## Table of change in volume per atom and distance to the site's neighbours for point defects in crystals that contain hafnium

Here we look at 9 point defects in crystals that contain hafnium. The table shows their change in volume per atom and distance to the site's neighbours. We calculated these values with MACE-MPA-0, using MACE 0.3.16.

```
crystal,crystal structure,defect,change in volume (%),mean distance to neighbours (Å)
HfRh3,Cu3Au type,"Sc-doped, cell of 32 atoms",-0.2,2.79
HfSeS,R3m,"P-doped, cell of 24 atoms",0.1,2.55
HfCoNiSi2,C2/m,"Au-doped, cell of 30 atoms",2.1,2.43
HfMoC2,P-3m1,"Na-doped, cell of 36 atoms",0.0,2.48
Hf3Ge3N8,Imm2,12.5% C,2.0,2.12
Zr2HfTiSi4,Pm,12.5% Nb,-0.8,2.74
HfSnPb2O6,Amm2,8.33% N,0.6,2.06
HfVO4,Pmn2_1,"W-doped, cell of 24 atoms",3.7,1.96
Hf2Ta3C5,I4/mmm,10% O,0.5,2.29
```

Which crystal has the largest distance to the site's neighbours? The answer is Sc-doped HfRh3, with 2.79 Å. The smallest distance to the site's neighbours is found for W-doped HfVO4, with 1.96 Å. The change in volume per atom and the distance to the site's neighbours tend to move in opposite directions. Where the change in volume per atom is larger, the distance to the site's neighbours is usually smaller. A few crystals may not follow this. Take Au-doped HfCoNiSi2 and HfSnPb2O6 with 8.33% N as a counterexample. Their change in volume per atom values are 2.1 % and 0.6 %. Their distance to the site's neighbours values are 2.43 Å and 2.06 Å. So Au-doped HfCoNiSi2 has the larger change in volume per atom, but its distance to the site's neighbours is larger.